## Computed band gap and formation energy across crystals of four elements

This section collects band gap and formation energy for 8 crystals of four elements. The values are results of r2SCAN calculations carried out with VASP 6.6.1.

| crystal | structure | band gap (eV) | formation energy (eV/atom) |
|---|---|---|---|
| AlGa2In2Sb5 | R3m | 0.0 | -0.22 |
| YAl2InAs4 | P4/mmm | 0.0 | -0.50 |
| InAg4Sn2Sb | I4/mmm | 0.0 | 0.21 |
| AlIn2BAs4 | Cm | 0.0 | -0.15 |
| Pb5Te2SeS2 | I4mm | 0.8 | -0.56 |
| Lu2ScInN4 | I-4m2 | 1.1 | -1.55 |
| KAuH2S2 | Pm | 1.5 | -0.43 |
| AlInCdO4 | Imma | 2.0 | -2.19 |

There is a general tendency for the band gap to be smaller in crystals whose formation energy is higher. Not every pair follows the rule. For KAuH2S2 the formation energy is -0.43 eV/atom and for Pb5Te2SeS2 it is -0.56 eV/atom, yet the band gap of KAuH2S2 (1.5 eV) is larger than that of Pb5Te2SeS2 (0.8 eV).